Density of states near the Fermi level, net spin moment per atom and work function of films that contain manganese

For 10 films that contain manganese, the density of states near the Fermi level, net spin moment per atom and work function below were computed with PBEsol using GPAW with local orbitals.

| crystal | crystal structure | film | DOS within 0.2 eV of the Fermi level (states/eV per atom) | net moment per atom (μB) | work function (eV) |
|---|---|---|---|---|---|
| MnAl2Fe(110) | P4/mmm | 6.1 Å | 1.13 | 1.0 | 4.79 |
| MnSi(001) | P2_13 | 4.5 Å | 0.63 | 1.1 | 4.45 |
| MnCo2Si(110) | Heusler | 3.9 Å | 0.91 | 1.1 | 4.71 |
| Mn3Ge(0001) | P6_3/mmc | 8.2 Å | 1.58 | 1.1 | 4.70 |
| CaMnSn(100) | P4/nmm | 6.7 Å | 0.83 | 1.2 | 3.37 |
| Mn3Cd2S5(001) | – | 12 Å, Cd at the surface | 0.46 | 1.3 | 3.14 |
| Mn2AlCu(110) | Pmmm | 8.6 Å | 0.79 | 1.5 | 4.62 |
| MnZn(110) | CsCl type | 8.3 Å | 0.91 | 1.6 | 4.76 |
| MnBi(10-10) | NiAs type | 14.6 Å | 0.49 | 1.7 | 4.32 |
| MnS(001) | – | 12 Å, Mn at the surface | 0.62 | 2.1 | 3.99 |

Crystals with a higher density of states near the Fermi level mostly have a larger work function as well. The trend fails for Mn3Ge(0001) against MnZn(110). With the higher density of states near the Fermi level (1.58 states/eV per atom against 0.91 states/eV per atom), Mn3Ge(0001) has the smaller work function (4.70 eV against 4.76 eV).

A further exception concerns CaMnSn(100) and MnSi(001). Although the density of states near the Fermi level of CaMnSn(100) is higher (0.83 states/eV per atom against 0.63 states/eV per atom), its work function is smaller (3.37 eV against 4.45 eV). At the extremes of work function stand MnAl2Fe(110) with 4.79 eV and Mn3Cd2S5(001) with 3.14 eV.